The table lists the ionisation energy, band gap and electron affinity of 12 single layers. All values were calculated with revPBE+D3(BJ) in Quantum ESPRESSO 7.5. Structures were relaxed beforehand with PBE+D3(BJ).

```
crystal   ionisation energy (eV)  band gap (eV)  electron affinity (eV)
Sb2Se3                      5.30            0.6                   4.662
Sb2Te3                      4.79            0.8                   4.001
Bi2Te2Se                    5.27            1.0                   4.309
SnSeS                       6.04            1.0                   5.053
InTe                        5.37            1.7                   3.663
InSe                        5.91            1.7                   4.177
GaSe                        5.74            2.1                   3.615
GaS                         6.17            2.6                   3.570
TeO2                        5.88            2.6                   3.269
SnO                         5.32            3.1                   2.190
CdCl2                       7.92            4.1                   3.850
MgCl2                       8.17            6.2                   1.945
```

MgCl2 has the largest band gap in the table, at 6.2 eV. Sb2Se3 has the smallest, at 0.6 eV. Where the electron affinity is larger, the band gap is mostly smaller. CdCl2 and GaS do not fit the tendency. The electron affinity is 3.850 eV for CdCl2 and 3.570 eV for GaS. The band gap is 4.1 eV for CdCl2 and 2.6 eV for GaS, so the band gap of CdCl2 is larger. The 5 crystals that contain selenium have a mean band gap of 1.3 eV. The others have a mean of 3.0 eV.